We calculated the minimum direct gap, ionisation energy and electron affinity of 6 films with (001) faces with r2SCAN+D3(BJ). The calculations used GPAW. The table gives the results. All geometries had been optimized with PBE before this work.

```
crystal         crystal structure                    film  minimum direct gap (eV)  ionisation energy (eV)  electron affinity (eV)
Li2CO3(001)                  C2/c                  11.5 Å                      5.9                     6.4                    0.65
GeO2(001)                    Pbcn                   9.7 Å                      2.8                     7.9                    5.16
Hg(001)                       bcc                   5.7 Å                      2.1                     5.5                    3.90
GaN(001)                rock salt                  12.8 Å                      1.8                     4.9                    4.46
Li2InCuP2(001)                  –  7 Å, Li at the surface                      1.0                     3.5                    2.55
Na2InCuP2(001)                  –  7 Å, Na at the surface                      0.5                     2.3                    1.79
```

The ionisation energy ranges from 2.3 eV for Na2InCuP2(001) to 7.9 eV for GeO2(001). In most cases, a larger minimum direct gap goes with a higher ionisation energy. An exception is Li2CO3(001). Its minimum direct gap of 5.9 eV is larger than the 2.8 eV of GeO2(001). Its ionisation energy of 6.4 eV is lower than the 7.9 eV of GeO2(001).